### Table of Fermi velocity, density of states near the Fermi level and lattice parameter a for crystals with the zinc-blende structure

Here we report calculated Fermi velocity, density of states near the Fermi level and lattice parameter a for 6 crystals with the zinc-blende structure. All values come from PBEsol calculations run in GPAW.

| crystal | mean Fermi velocity (×10⁵ m/s) | DOS within 0.2 eV of the Fermi level (states/eV per atom) | a (Å) |
|---|---|---|---|
| RhGe | 8.45 | 0.387 | 5.43 |
| YS | 5.49 | 0.527 | 6.04 |
| YSe | 5.32 | 0.579 | 6.31 |
| MnSi | 4.56 | 0.632 | 5.32 |
| YO | 3.96 | 0.757 | 5.21 |
| CuF | 0.93 | 1.327 | 4.78 |

- The lattice parameter a ranges from 4.78 Å for CuF to 6.31 Å for YSe.
- The lattice parameter a and the density of states near the Fermi level largely run against each other here: a larger lattice parameter a usually comes with a lower density of states near the Fermi level.
- YSe and RhGe run against this pattern. YSe has the larger lattice parameter a (6.31 Å vs. 5.43 Å), and still its density of states near the Fermi level, 0.579 states/eV per atom, is higher than the 0.387 states/eV per atom found for RhGe.
- Averaged over the 3 crystals that contain yttrium, the lattice parameter a is 5.85 Å. For the remaining crystals it is 5.18 Å.